# Comparing crystals of the Cu3Au type by Fermi velocity and density of states near the Fermi level

This page gives calculated Fermi velocity and density of states near the Fermi level for 16 crystals of the Cu3Au type. The calculations were done in FLEUR at the LDA level. All geometries were relaxed with PBEsol beforehand. The mean atomic mass is not a calculated result. It follows directly from the formula.

```
crystal  mean atomic mass (u)  mean Fermi velocity (×10⁵ m/s)  DOS within 0.2 eV of the Fermi level (states/eV per atom)
GaCu3                    65.1                            10.9                                                       0.29
Cd3Au                   133.6                            12.3                                                       0.29
NbIr3                   167.4                             6.2                                                       0.39
MnBe3                    20.5                             2.7                                                       0.56
AgMo3                    98.9                             6.3                                                       0.61
ScPt3                   157.5                             3.9                                                       0.67
Ni3Sb                    74.5                             2.7                                                       0.87
ScIr3                   155.4                             4.1                                                       1.01
Fe3Ge                    60.0                             1.9                                                       1.07
VPt3                    159.0                             2.6                                                       1.10
ScNi3                    55.3                             2.0                                                       1.23
TaPt3                   191.5                             2.6                                                       1.27
NbPt3                   169.5                             2.6                                                       1.34
NbW3                    161.1                             3.5                                                       1.42
Sc3Sn                    63.4                             1.9                                                       1.93
TmMg3                    60.5                             1.3                                                       3.48
```

The highest Fermi velocity in the table belongs to Cd3Au (12.3 ×10⁵ m/s), the lowest Fermi velocity to TmMg3 (1.3 ×10⁵ m/s). There is a rough trend that the Fermi velocity is lower where the density of states near the Fermi level is higher. The trend breaks for NbW3 and Fe3Ge. NbW3 has a density of states near the Fermi level of 1.42 states/eV per atom and Fe3Ge one of 1.07 states/eV per atom, yet the Fermi velocity is 3.5 ×10⁵ m/s for NbW3 and 1.9 ×10⁵ m/s for Fe3Ge, so higher for NbW3.